Below are 16 crystals of three elements with their minimum optical phonon frequency and bulk modulus. All values were calculated with PET-MAD-S 1.6 using UPET 0.3.1.

```
crystal                    min. optical phonon at Γ (cm⁻¹)  bulk modulus (GPa)
LiPbH3 (cubic perovskite)                           -368.6               47.73
Zn4Sb2S (P4/mmm)                                    -122.1               61.22
CsKCl2 (Cmcm)                                         29.9               15.59
CuAsS2 (Pnma)                                         30.1               33.88
KInBr2 (P-3m1)                                        30.3               17.20
Cs2HfS3 (P2_1/m)                                      37.0               33.04
SrAgN (P4_2/mmc)                                      37.1               73.87
Cd5Te4Se (I-4)                                        39.5               39.27
AlGa2As3 (P3m1)                                       59.3               65.23
HfPtSi2 (Pmn2_1)                                      75.5              160.49
Mg4V2O9 (P-3c1)                                       92.0              160.54
Hf4TiC5 (C2/m)                                       120.9              221.18
ZnSnO3 (R-3)                                         121.3              170.08
NbW2Mo (Pm)                                          133.2              190.49
TiMo3N2 (Imm2)                                       157.1              253.52
TiVC2 (P-4m2)                                        229.2              199.06
```

The highest bulk modulus in the table belongs to TiMo3N2 (253.52 GPa), the lowest to CsKCl2 (15.59 GPa). The tendency is clear but not strict: a higher bulk modulus usually means a higher minimum optical phonon frequency. LiPbH3 and KInBr2 do not fit. The bulk modulus is higher for LiPbH3 (47.73 GPa against 17.20 GPa), while the minimum optical phonon frequency of LiPbH3 is lower (-368.6 cm⁻¹ against 30.3 cm⁻¹). The mean bulk modulus is 224.59 GPa among the 3 crystals that contain titanium and 82.20 GPa among the rest. A negative value in the phonon column marks an imaginary frequency. The structure in this form is therefore not stable.